**Elastic constant C33, shear modulus and density of states near the Fermi level in a set of crystals of space group I4/mmm**

Using PBEsol in VASP, the elastic constant C33, shear modulus and density of states near the Fermi level were calculated for 8 crystals of space group I4/mmm, and these values make up the table below.

| crystal | C33 (GPa) | shear modulus (GPa) | DOS within 0.2 eV of the Fermi level (states/eV per atom) |
|---|---|---|---|
| Nb2W3 | 434.54 | 111.0 | 0.519 |
| CaNi2Si2 | 183.03 | 58.3 | 0.577 |
| Ti2MoCN2 | 623.87 | 186.3 | 0.431 |
| YRu2Si2 | 242.44 | 83.0 | 0.508 |
| Al2Co | 209.85 | 71.8 | 0.467 |
| GaAu2 | 172.66 | 9.3 | 0.294 |
| TaRe2 | 511.81 | 144.5 | 0.670 |
| KCu2Se2 | 42.43 | 15.8 | 0.510 |

The elastic constant C33 and the shear modulus appear to be linked, since a higher elastic constant C33 generally comes with a higher shear modulus in this set. Not all crystals fit this pattern, as the case of GaAu2 and KCu2Se2 shows: the elastic constant C33 of GaAu2 is higher (172.66 GPa against 42.43 GPa), while its shear modulus is lower (9.3 GPa against 15.8 GPa). The two ends of the range of shear modulus are Ti2MoCN2, with the highest shear modulus of 186.3 GPa, and GaAu2, with the lowest shear modulus of 9.3 GPa.